## Crystals that contain vanadium, calculated mean nearest-neighbour distance, minimum optical phonon frequency, maximum zone-centre phonon frequency without LO shift and density

Below are mean nearest-neighbour distance, minimum optical phonon frequency, maximum zone-centre phonon frequency without LO shift and density of 6 crystals that contain vanadium. We calculated them with the unnamed plane-wave code at the r2SCAN+rVV10 level.

```
crystal   structure  mean nearest-neighbour distance (Å)  min. optical phonon at Γ (cm⁻¹)  max. phonon at Γ, no LO shift (cm⁻¹)  density (g/cm³)
V2O5         P2_1/m                               1.6894                              101                               1100.34            3.873
VSbC2           R3m                               1.9961                              103                                732.78            4.886
VS2        P6_3/mmc                               2.3557                               31                                443.34            3.595
VSe2       P6_3/mmc                               2.4916                               23                                357.18            5.606
V2TeSe2S       P3m1                               2.4858                               16                                344.91            5.473
VTe2       P6_3/mmc                               2.7087                               21                                299.86            6.472
```

A larger mean nearest-neighbour distance mostly goes with a lower maximum zone-centre phonon frequency without LO shift here. The tendency does not hold for VSe2 compared with V2TeSe2S. VSe2 has the larger mean nearest-neighbour distance, 2.4916 Å against 2.4858 Å. Its maximum zone-centre phonon frequency without LO shift of 357.18 cm⁻¹ is still higher than the 344.91 cm⁻¹ of V2TeSe2S.

The series VS2 443.34 cm⁻¹, VSe2 357.18 cm⁻¹, VTe2 299.86 cm⁻¹ changes one element down a group. The maximum zone-centre phonon frequency without LO shift goes down with every step. The maximum zone-centre phonon frequency without LO shift ranges from 299.86 cm⁻¹ for VTe2 to 1100.34 cm⁻¹ for V2O5.